**A table of density of states near the Fermi level and mean nearest-neighbour distance for films that contain silicon**

We calculated the density of states near the Fermi level and mean nearest-neighbour distance of 13 films that contain silicon with LDA, using CP2K 2026.2. The table shows the results.

| crystal | crystal structure | film | DOS within 0.2 eV of the Fermi level (states/eV per atom) | mean nearest-neighbour distance (Å) |
|---|---|---|---|---|
| Si4C(100) | I-4m2 | 7.0 Å | 0.171 | 2.0343 |
| AlNi4Si3(001) | – | 11 Å, Al at the surface | 0.283 | 2.2455 |
| CoNiSi4(110) | I4_1/amd | 7.6 Å | 0.371 | 2.2769 |
| Co3Ni2Si10(100) | C2/m | 10.9 Å | 0.374 | 2.2521 |
| Ni4Si3Ge(001) | – | 11 Å, Ge at the surface | 0.388 | 2.2535 |
| Si3Ge2C(11-20) | P3m1 | 5.4 Å | 0.407 | 2.1258 |
| MoSiGe(001) | – | 8 Å, Ge at the surface | 0.584 | 2.5640 |
| TiMoSi4(110) | F222 | 4.0 Å | 0.630 | 2.5156 |
| Ti2SiGe(100) | C2/m | 6.5 Å | 0.666 | 2.5851 |
| MoSi2(110) | I4/mmm | 4.6 Å | 0.704 | 2.4966 |
| TiSiGe(001) | C2/c | 4.4 Å | 0.721 | 2.4855 |
| SiSn2(110) | – | 12 Å, Si at the surface | 0.733 | 2.7917 |
| LaNi2Si(11-20) | R-3m | 4.0 Å | 1.029 | 2.4101 |

LaNi2Si(11-20) has the highest density of states near the Fermi level in the table, 1.029 states/eV per atom, and Si4C(100) has the lowest, 0.171 states/eV per atom. Crystals with a larger mean nearest-neighbour distance mostly have a higher density of states near the Fermi level as well. The tendency does not hold for MoSiGe(001) and LaNi2Si(11-20). Although the mean nearest-neighbour distance of MoSiGe(001) is larger (2.5640 Å against 2.4101 Å), its density of states near the Fermi level is lower (0.584 states/eV per atom against 1.029 states/eV per atom).